## Calculated net spin moment per atom and formation energy for crystals of two elements

For 6 crystals of two elements we calculated the net spin moment per atom and formation energy with PBEsol, using VASP 6.6.1, and the results are collected in the table below.

```
crystal  structure  net moment per atom (μB)  formation energy (eV/atom)
Fe2Pd    CdI2 type                       1.9                      0.1130
CoAg          P4mm                       0.8                      0.3139
Fe2Ni3        C2/m                       1.4                     −0.0280
FeRh     CsCl type                       2.1                      0.0336
ErHf       WC type                       1.2                      0.1268
FePb2       rutile                       0.3                      0.3989
```

Of all the crystals listed, FeRh has the largest net spin moment per atom (2.1 μB) and FePb2 the smallest (0.3 μB). On the whole, crystals with a higher formation energy tend to have a smaller net spin moment per atom, although the trend is not without exceptions. Fe2Pd and Fe2Ni3 go against this tendency: with a formation energy of 0.1130 eV/atom, Fe2Pd exceeds Fe2Ni3 (−0.0280 eV/atom) in this respect, yet its net spin moment per atom, 1.9 μB, is larger than that of Fe2Ni3, 1.4 μB.